This table gives the Young's modulus, Poisson's ratio and band gap of 9 crystals that contain barium. Every value was computed with PBEsol using the unnamed code.

| crystal | structure | Young's modulus (GPa) | Poisson's ratio | band gap (eV) |
|---|---|---|---|---|
| Ba4ClF7 | Pm | 26 | 0.353 | 6.0 |
| BaBiAsO6 | P312 | 101 | 0.316 | 1.7 |
| Ba2SrF6 | P-3m1 | 72 | 0.315 | 6.7 |
| BaZrSe3 | Pnma | 70 | 0.260 | 0.3 |
| Ba2ZrPdO6 | Fm-3m | 243 | 0.258 | 1.2 |
| Ba2NbFeO6 | P4/mmm | 219 | 0.237 | 0.0 |
| BaSrCa2Sb2O | I4mm | 72 | 0.231 | 0.5 |
| Ba2SrSi6 | C2/m | 95 | 0.223 | 0.0 |
| Ba2SrCaLi4Bi4 | C2/m | 59 | 0.189 | 0.2 |

Poisson's ratio and band gap tend to rise together here: where the Poisson's ratio is higher, the band gap is usually larger too. Consider Ba2NbFeO6 and Ba2SrCaLi4Bi4. Although the Poisson's ratio of Ba2NbFeO6 is higher (0.237 against 0.189), its band gap is smaller: 0.0 eV against 0.2 eV. BaBiAsO6 and Ba2SrF6 have nearly the same Poisson's ratio (0.316 and 0.315) but clearly different band gap: 1.7 eV against 6.7 eV.

Calculated with PBEsol, band gaps tend to be smaller than measured ones. Calculations of this kind do not show whether all of these crystals can be made. Some exist only on paper.